Computed distance to the site's neighbours and change in volume per atom of point defects in crystals that contain phosphorus

Below are the distance to the site's neighbours and change in volume per atom of 8 point defects in crystals that contain phosphorus. All values were calculated at the PBEsol level with VASP 6.6.1.

| crystal | crystal structure | defect | mean distance to neighbours (Å) | change in volume (%) |
|---|---|---|---|---|
| AlGa3P4 | P-43m | Fe-doped, cell of 32 atoms | 2.260 | -0.892 |
| Al3Ga2As3P2 | Cm | 11.1% Si | 2.359 | -0.815 |
| Ca2ZnP2 | I4/mmm | Na-doped, cell of 25 atoms | 2.968 | -0.215 |
| Al2Ga3InP6 | Pmm2 | 8.33% S | 2.429 | -0.074 |
| Ga3SbP2 | P3m1 | 16.7% Te | 2.657 | 0.595 |
| Nb2AsP | Pc | Zr-doped, cell of 32 atoms | 2.612 | 1.040 |
| InPd5P | P4/mmm | 25% As | 2.464 | 1.072 |
| YZnCuP2 | P3m1 | Sr-doped, cell of 30 atoms | 3.099 | 1.516 |

The change in volume per atom ranges from -0.892 % for Fe-doped AlGa3P4 to 1.516 % for Sr-doped YZnCuP2. As a rule, though not without exceptions, a larger distance to the site's neighbours goes together with a larger change in volume per atom in this table. One departure from the trend: Na-doped Ca2ZnP2 has a larger distance to the site's neighbours than InPd5P with 25% As (2.968 Å versus 2.464 Å), while its change in volume per atom is smaller (-0.215 % versus 1.072 %).